The table lists the minimum optical phonon frequency, volume per atom and elastic constant C11 of 13 crystals of space group I4mm that contain tungsten. All values were calculated with PET-OMat-S in UPET.

```
crystal     min. optical phonon at Γ (cm⁻¹)  volume per atom (Å³)  C11 (GPa)
VWSi                                 193.59                 14.07     304.46
NbCrWSi6                             119.35                 13.51     303.90
TaNbWSi6                             106.38                 14.41     278.46
Al3IrW                               105.10                 14.72     135.70
VW2Si5Ge                             104.19                 13.71     318.47
TaNbWC3                               93.33                 11.05     544.64
VW2Si3Ge3                             93.04                 14.29     297.09
NbW2Si3Ge3                            92.86                 14.89     290.82
TaW2Si3Ge3                            91.89                 14.86     298.57
WMoN2                                 90.91                 11.73     527.09
NbNiWSi6                              72.24                 13.67     280.11
Co3Ni2W2                              63.14                 12.41     393.56
CoW2Si3Ge3                            59.60                 14.07     274.52
```

The table shows a tendency. A higher elastic constant C11 usually comes with a smaller volume per atom. TaW2Si3Ge3 does not fit this pattern when set beside CoW2Si3Ge3. Its elastic constant C11 is higher, 298.57 GPa against 274.52 GPa. Its volume per atom is larger, 14.86 Å³ against 14.07 Å³. TaNbWC3 has the highest elastic constant C11 of the table, 544.64 GPa. Al3IrW has the lowest, 135.70 GPa.